## Films that contain aluminium compared by density of states near the Fermi level and maximum atomic spin moment

This entry covers 14 films that contain aluminium. Their density of states near the Fermi level and maximum atomic spin moment come from r2SCAN calculations run in VASP. Before these calculations, all structures had been relaxed with PBEsol.

```
crystal         crystal structure    film  DOS within 0.2 eV of the Fermi level (states/eV per atom)  max. spin moment of an atom (μB)
Al2Ni9Ge(0001)              P-3m1  18.3 Å                                                        0.7                               0.4
AlNi3(311)             Cu3Au type   6.4 Å                                                        0.7                               0.6
TiAl6Ni(010)                 C2/m   3.9 Å                                                        0.5                               1.2
Al2Co(11-20)            CdI2 type   6.9 Å                                                        0.6                               1.5
Al3Co(11-20)                 R-3m   4.2 Å                                                        0.4                               1.6
VAl3(100)                  I4/mmm   5.6 Å                                                        0.5                               1.7
AlCo(10-10)                  R-3m   4.6 Å                                                        0.4                               1.7
AlCoNiRu(110)               F-43m   6.1 Å                                                        0.8                               1.8
AlCo2Cu2(110)                Imm2   8.3 Å                                                        0.5                               1.9
AlFe2B2(100)                 Cmmm   8.7 Å                                                        0.5                               1.9
AlFe3(110)                  Fm-3m   4.0 Å                                                        0.8                               2.7
MnAlGe(001)                P4/nmm  11.7 Å                                                        0.6                               3.0
MnAl(101)                  P4/mmm   8.5 Å                                                        0.6                               3.3
MnAlPt(11-20)            P6_3/mmc   4.3 Å                                                        0.7                               4.0
```

The maximum atomic spin moment does not follow the density of states near the Fermi level in any clear way here. Of all the crystals listed, MnAlPt(11-20) comes out with the largest maximum atomic spin moment (4.0 μB), while Al2Ni9Ge(0001) has the smallest (0.4 μB).